### Computed band gap, volume per atom and density of crystals that contain arsenic

Here we list band gap, volume per atom and density for 14 crystals that contain arsenic. The calculations used PBEsol+D3(BJ) and were run in GPAW. Mean atomic mass comes from the chemical formula, not from the calculations.

```
crystal	structure	mean atomic mass (u)	band gap (eV)	volume per atom (Å³)	density (g/cm³)
B4AsN3	P-43m	20.0	0.391	7.557	4.40
NaAsF6	R-3	26.5	5.312	13.180	3.34
BAs	zinc blende	42.9	1.059	13.306	5.35
AlAs	zinc blende	51.0	1.293	22.360	3.78
AlGa2As3	Imm2	65.2	1.063	22.385	4.84
Al2InAs3	I-4m2	65.6	1.173	23.852	4.57
Al3Sb2As	I-4m2	66.6	0.942	26.173	4.22
GaAs	zinc blende	72.3	0.590	22.390	5.36
SrCaAsI	Pmm2	82.4	0.699	41.476	3.30
In2AsP	P-4m2	83.9	0.231	25.903	5.38
Ga2In2SbAs2P	Pmm2	84.0	0.000	25.368	5.50
InAs	wurtzite	94.9	0.000	27.211	5.79
InAs	zinc blende	94.9	0.000	27.225	5.79
In2SbAs	P-4m2	106.6	0.000	30.101	5.88
```

Crystals with a higher density mostly have a smaller band gap. There are exceptions. The trend does not hold for Al2InAs3 and SrCaAsI. Density: 4.57 g/cm³ for Al2InAs3, 3.30 g/cm³ for SrCaAsI. Band gap: 1.173 eV for Al2InAs3, 0.699 eV for SrCaAsI. So Al2InAs3 has the higher density, but its band gap is larger. The 6 crystals that contain indium have a mean band gap of 0.234 eV. The others have a mean of 1.419 eV. Compare NaAsF6 (density 3.34 g/cm³, band gap 5.312 eV) with SrCaAsI (density 3.30 g/cm³, band gap 0.699 eV). The density is close, the band gap is clearly different. Going down the group for one element, the band gap changes direction along the way: BAs 1.059 eV, AlAs 1.293 eV, GaAs 0.590 eV, InAs (zinc blende) 0.000 eV.